We calculated the density of states near the Fermi level and Fermi velocity of 6 crystals that contain titanium with LDA in Quantum ESPRESSO, and the table collects the results. Before these calculations, the crystal structures had been relaxed with PBE+D3(BJ). The formula alone fixes the mean atomic mass, so this column is not a calculated result.

```
crystal  structure  DOS within 0.2 eV of the Fermi level (states/eV per atom)  mean Fermi velocity (×10⁵ m/s)  mean atomic mass (u)
TiTe2    CdI2 type                                                       0.48                            4.53                 101.0
TiSe2    CdI2 type                                                       0.33                            4.27                  68.6
TiSeS         P3m1                                                       0.27                            3.71                  53.0
TiS2     CdI2 type                                                       0.21                            3.57                  37.3
TiTeS         P3m1                                                       0.44                            3.28                  69.2
ZrTiBr2       P3m1                                                       0.61                            1.83                  74.7
```

The Fermi velocity does not follow the density of states near the Fermi level in any clear way here. Replacing one element by the next one down its group raises the Fermi velocity each time: TiS2 3.57 ×10⁵ m/s, TiSe2 4.27 ×10⁵ m/s, TiTe2 4.53 ×10⁵ m/s. The highest Fermi velocity belongs to TiTe2, at 4.53 ×10⁵ m/s. The lowest belongs to ZrTiBr2, at 1.83 ×10⁵ m/s.